Here we look at 7 crystals that contain aluminium. The table shows their effective electron mass and band gap. We calculated these values with PBE, using SIESTA 5.4.2. Before these calculations, the structures were relaxed. The method used for that step was PBEsol. The mean atomic mass was not computed by the program. It is simply worked out from the formula.

| crystal | structure | electron mass (mₑ) | band gap (eV) | mean atomic mass (u) |
|---|---|---|---|---|
| ScAlSi2O7 | C2 | 2.0 | 4.673 | 22 |
| YAl4GaN6 | Cm | 0.3 | 2.864 | 29 |
| YAlO3 | R3 | 0.6 | 4.140 | 33 |
| LaAl2SbO6 | R32 | 0.3 | 1.754 | 41 |
| La2ScAlO6 | Fm-3m | 0.6 | 3.223 | 45 |
| YAlInN3 | C2/m | 0.2 | 1.549 | 45 |
| AlAgPt3O8 | R3m | 1.1 | 1.057 | 65 |

Which crystal has the largest band gap? The answer is ScAlSi2O7, with 4.673 eV. The smallest band gap is found for AlAgPt3O8, with 1.057 eV. The band gap and the mean atomic mass tend to move in opposite directions. Where the band gap is larger, the mean atomic mass is usually lower. A few crystals may not follow this. Not every crystal follows this trend. Compare La2ScAlO6 with LaAl2SbO6. La2ScAlO6 has the larger band gap of the two, 3.223 eV against 1.754 eV. Yet its mean atomic mass is higher, 45 u against 41 u. One caution applies here. Some of these crystals exist only on paper. Calculations of this kind do not tell us whether all of them can be made.